In VASP 6.6.1, we ran PBE+D3(BJ) calculations on 14 crystals of space group R3m that contain tellurium. The table holds the resulting maximum zone-centre phonon frequency without LO shift, lattice parameter a, density and formation energy.

```
crystal,"max. phonon at Γ, no LO shift (cm⁻¹)",a (Å),density (g/cm³),formation energy (eV/atom)
BiAsTe2Se,191.3,4.1249,7.23,-0.16
Ga4TeSe2S,309.3,3.8143,4.97,-0.50
ScSbTe2Se,243.1,4.0561,6.00,-0.77
In4TeSe2S,244.0,4.0778,5.39,-0.43
GaTe,281.0,4.0828,5.50,-0.31
Al4TeSe2S,460.3,3.7716,3.52,-0.59
CdPbTe2,170.4,4.5604,6.35,-0.14
As2Te2S,230.7,3.9196,6.04,-0.04
BiPTe2Se,262.6,4.0476,7.05,-0.06
InTe,200.8,4.3236,5.72,-0.27
BiSb3Te4S2,225.5,4.1791,6.56,-0.19
TaTeS,338.4,3.4670,8.59,-0.72
As2Te2Se,208.8,3.9715,6.38,-0.04
HgPbTe2,140.1,4.5735,7.33,-0.04
```

Crystals with a larger lattice parameter a tend to have a lower maximum zone-centre phonon frequency without LO shift. GaTe and As2Te2S go against this tendency. The lattice parameter a is 4.0828 Å for GaTe and 3.9196 Å for As2Te2S, so it is larger for GaTe, but the maximum zone-centre phonon frequency without LO shift of GaTe is higher: 281.0 cm⁻¹ compared with 230.7 cm⁻¹.

Whether all of these crystals can be made is not something these calculations can show. Some exist only as computed structures.